## Band gaps in a set of crystals that contain aluminium

The 10 crystals that contain aluminium in the table below are compared by their band gaps, which were computed with Quantum ESPRESSO at the PBE level. The crystal structures used here had already been relaxed with PBE+D3(BJ) before these calculations were carried out. Unlike the other columns, the mean atomic mass was not calculated but taken from the formula of each crystal.

```
crystal	band gap (eV)	mean atomic mass (u)
Al2Tl2Se3S (P3m1)	0.640	91
AlBiO3 (R3c)	2.841	57
AlBiO3 (R3m)	2.500	57
AlBiO3 (cubic perovskite)	1.603	57
AlBiO3 (P4mm)	1.975	57
Al8Te2Se3S3 (P3m1)	0.422	50
Al4Se3S (P3m1)	1.241	47
Al2SeS (R3m)	1.238	41
AlCuF4 (Cmmm)	0.623	28
AlB3N4 (Imm2)	2.272	14
```

At 2.841 eV, the band gap of AlBiO3 (R3c) is the largest in the table, whereas Al8Te2Se3S3 has the smallest band gap, with 0.422 eV. In this table, the band gap and the mean atomic mass do not seem to be related in any clear way.